The table holds calculated outward shift of the neighbours, defect formation energy, gap between filled and empty levels and maximum shift of a host atom. It covers 8 oxygen vacancies. The method is PBEsol, and the program is VASP.

| crystal | crystal structure | defect | mean outward shift of neighbours (Å) | defect formation energy (eV) | gap between filled and empty levels (eV) | max. shift of a host atom (Å) |
|---|---|---|---|---|---|---|
| P2O5 | Fdd2 | O vacancy (site 2 of 3), cell of 41 atoms | −0.22 | 1.544 | 3.80 | 0.292 |
| GaInCu2O4 | P-3m1 | O vacancy (next to 1 Cu), cell of 31 atoms | −0.29 | 3.824 | 0.93 | 0.294 |
| LuPO4 | I4_1/amd | O vacancy, cell of 35 atoms | −0.17 | 4.980 | 4.30 | 0.177 |
| MgZnO2 | P3m1 | O vacancy (next to 3 Mg and 1 Zn), cell of 35 atoms | −0.06 | 5.395 | 1.68 | 0.304 |
| HfTiO4 | Pmc2_1 | O vacancy (next to 2 Ti), cell of 23 atoms | −0.02 | 6.030 | 0.35 | 0.155 |
| Mg2Al3GaO8 | Cm | O vacancy (site 1 of 8), cell of 27 atoms | −0.01 | 6.321 | 1.28 | 0.187 |
| Ca6SeSO4 | P-3m1 | O vacancy (site 2 of 2), cell of 35 atoms | 0.10 | 6.441 | 0.51 | 0.103 |
| YTaO4 | I-4m2 | O vacancy (next to 1 Ta and 2 Y), cell of 29 atoms | −0.03 | 6.469 | 0.00 | 0.108 |

The gap between filled and empty levels ranges from 0.00 eV for the O vacancy in YTaO4 to 4.30 eV for the O vacancy in LuPO4. Where the gap between filled and empty levels is larger, the defect formation energy is usually lower. The O vacancy in MgZnO2 and the O vacancy in GaInCu2O4 run against this tendency. The gap between filled and empty levels of the O vacancy in MgZnO2 is larger, at 1.68 eV against 0.93 eV. Yet its defect formation energy is higher, at 5.395 eV against 3.824 eV.

The defects here are neutral. Atoms are exchanged with the pure elements in computing their energies.